Each row is one of 18 crystals with the antifluorite structure. The columns hold the lattice parameter a, elastic constant C11 and heat capacity at 300 K. We calculated them in UPET 0.3.1 with PET-OMAD-S.

```
crystal  a (Å)  C11 (GPa)  isobaric heat capacity at 300 K (J/(K·mol of atoms))
Rb2S     7.673       31.7                                                  25.5
K2Se     7.612       27.6                                                  25.4
Ca2Pb    7.527       47.6                                                  26.0
K2S      7.334       35.7                                                  25.2
Mg2Pb    6.826       66.3                                                  24.9
In2Au    6.539       85.3                                                  25.6
Li2Te    6.447       43.8                                                  22.9
In2Pt    6.374      131.5                                                  24.9
In2Pd    6.359      108.3                                                  25.3
K2O      6.332       63.1                                                  25.5
Mg2Si    6.322      107.3                                                  22.9
Li2Se    5.947       63.4                                                  22.5
Ga2Pt    5.919      147.6                                                  24.5
Al2Pt    5.895      181.5                                                  22.9
Al2Pd    5.890      170.7                                                  22.8
Li2S     5.652       78.8                                                  21.5
Li2O     4.579      203.7                                                  18.0
Be2C     4.315      549.0                                                  12.9
```

Crystals with a larger lattice parameter a tend to have a higher heat capacity at 300 K as well. The tendency does not always hold. For Mg2Pb the lattice parameter a is 6.826 Å, for K2O it is 6.332 Å. The heat capacity at 300 K of Mg2Pb is 24.9 J/(K·mol of atoms), which is lower than the 25.5 J/(K·mol of atoms) of K2O. K2Se and In2Au are another exception. K2Se has the larger lattice parameter a (7.612 Å against 6.539 Å). Yet its heat capacity at 300 K is lower: 25.4 J/(K·mol of atoms) against 25.6 J/(K·mol of atoms).